# Longitudinal speed of sound, shear modulus, band gap and transverse speed of sound of crystals with the half-Heusler structure

Below are 6 crystals with the half-Heusler structure. For each one the table gives the longitudinal speed of sound, shear modulus, band gap and transverse speed of sound, as calculated with optB88-vdW in VASP 6.6.1.

```
crystal  longitudinal speed of sound (km/s)  shear modulus (GPa)  band gap (eV)  transverse speed of sound (km/s)
LiMgBi                                  3.5                 21.9           0.51                               2.1
ZrPtSi                                  5.1                 60.0           1.33                               2.6
HfPtSi                                  4.6                 62.9           1.27                               2.3
TiPtSi                                  5.4                 65.7           0.90                               2.7
NbNiSi                                  6.4                 66.8           0.00                               3.2
TaNiSi                                  5.3                 67.5           0.00                               2.6
```

In most cases, the crystals with a higher longitudinal speed of sound also show a higher shear modulus. Exceptions exist. For ZrPtSi, the longitudinal speed of sound is 5.1 km/s and the shear modulus 60.0 GPa, for HfPtSi they are 4.6 km/s and 62.9 GPa, so the longitudinal speed of sound of ZrPtSi is higher while its shear modulus is lower. In the series TiPtSi 65.7 GPa, ZrPtSi 60.0 GPa, HfPtSi 62.9 GPa, only one element changes, moving down its group, but the shear modulus does not move in one direction all the way. The table spans shear modulus values from 21.9 GPa for LiMgBi up to 67.5 GPa for TaNiSi.